Calculated density, bulk modulus and volume per atom across crystals of three elements

Below are 14 crystals of three elements. For each one the table gives the density, bulk modulus and volume per atom, as calculated with PET-OMat-S in UPET 0.3.1.

```
crystal	density (g/cm³)	bulk modulus (GPa)	volume per atom (Å³)
Mg2InSn (Cmmm)	4.9	43.4	23.8
Sr2HgP2 (Ibam)	5.2	45.6	27.9
Cd6TeS5 (P3m1)	4.8	48.8	27.7
EuAlGa3 (I4mm)	6.1	55.8	21.1
KNiF3 (cubic perovskite)	3.8	74.7	13.5
YGaN2 (R3m)	5.1	113.5	15.2
MnPd2Sn (Heusler)	9.7	121.0	16.6
MgSnN2 (P-4m2)	5.0	121.1	14.3
Al3Co2Ni2 (R-3m)	6.1	139.2	12.4
Ti3VSi4 (Pmmm)	4.5	139.5	14.2
TaNbSi2 (Pmmm)	8.6	165.1	15.9
Hf2Nb4B5 (C2)	8.5	187.3	13.9
TiNbCo4 (Pmma)	8.4	194.9	12.4
AlFeO3 (R32)	4.5	209.2	9.6
```

At the top end of the bulk modulus range sits AlFeO3 with 209.2 GPa, and at the bottom end sits Mg2InSn with 43.4 GPa. A higher bulk modulus mostly comes with a smaller volume per atom in this table, though not in every case. Counterexample: TaNbSi2, bulk modulus 165.1 GPa, volume per atom 15.9 Å³, against KNiF3, bulk modulus 74.7 GPa, volume per atom 13.5 Å³. The bulk modulus is higher for TaNbSi2, the volume per atom larger. Splitting the table, the 3 entries that contain niobium come out at a mean bulk modulus of 182.4 GPa, compared with 101.1 GPa for the remainder.